# A comparison of crystals of space group P4/mmm by densities

I used the unnamed code with r2SCAN+SOC to calculate the densities for 13 crystals of space group P4/mmm. The table gives the values I obtained. The mean atomic mass in the table is not a result of my calculations. It follows directly from the formula of each crystal.

| crystal | mean atomic mass (u) | density (g/cm³) |
|---|---|---|
| TiNbAl2 | 48.68 | 4.940 |
| V5Mo3 | 67.82 | 8.025 |
| Ti3Cu2W | 75.76 | 8.444 |
| Cd4CuPt | 118.04 | 9.407 |
| HfSF2 | 62.14 | 5.001 |
| PbBi | 208.09 | 10.784 |
| VMo7 | 90.32 | 9.780 |
| TiTa2Ru3 | 118.83 | 12.934 |
| Y2Ga8Co | 72.23 | 6.766 |
| ZrZn4As2P2 | 62.73 | 5.289 |
| Ta5Mo3 | 149.07 | 14.592 |
| AuPd2Sn | 132.13 | 13.014 |
| Nb5Mo3 | 94.05 | 9.181 |

Crystals with a higher mean atomic mass mostly have a higher density as well, though this is a tendency and not a strict rule. I noticed at least one case that does not fit. With 208.09 u, the mean atomic mass of PbBi is higher than the 132.13 u of AuPd2Sn, but the density of PbBi is lower, at 10.784 g/cm³ against 13.014 g/cm³. I found that PbBi is the less dense crystal even though its atoms are heavier than those of AuPd2Sn. This is because each atom in PbBi takes up 32.0 Å³, while in AuPd2Sn it takes up 16.9 Å³. As density is mean atomic mass over volume per atom, the extra room is the reason. At the top of the range for density is Ta5Mo3 with 14.592 g/cm³, and at the bottom is TiNbAl2 with 4.940 g/cm³.